Calculated density, mean nearest-neighbour distance and band gap for crystals of space group P-3m1

Calculations with RPBE+D3 in GPAW gave the density, mean nearest-neighbour distance and band gap of 6 crystals of space group P-3m1 shown in the table. Unlike the other columns, mean atomic mass does not come from the calculations but from the formula.

| crystal | density (g/cm³) | mean nearest-neighbour distance (Å) | band gap (eV) | mean atomic mass (u) |
|---|---|---|---|---|
| GaIn2P3 | 5.5 | 2.68 | 0.000 | 65.38 |
| GaIn2As3 | 6.5 | 2.78 | 0.000 | 87.35 |
| GaIn2N3 | 8.0 | 2.25 | 0.331 | 56.90 |
| In2SeS | 4.9 | 2.62 | 0.524 | 85.17 |
| CaZn2P2 | 4.0 | 2.54 | 0.968 | 46.56 |
| Ga2SeS | 4.3 | 2.43 | 1.116 | 62.62 |

- Among the crystals listed, mean nearest-neighbour distance is largest for GaIn2As3 and smallest for GaIn2N3, with 2.78 Å and 2.25 Å respectively.
- A larger mean nearest-neighbour distance mostly goes with a higher mean atomic mass.
- GaIn2P3 and In2SeS do not follow this tendency. The mean nearest-neighbour distance of GaIn2P3 is larger (2.68 Å vs. 2.62 Å), yet its mean atomic mass is lower than that of In2SeS (65.38 u vs. 85.17 u).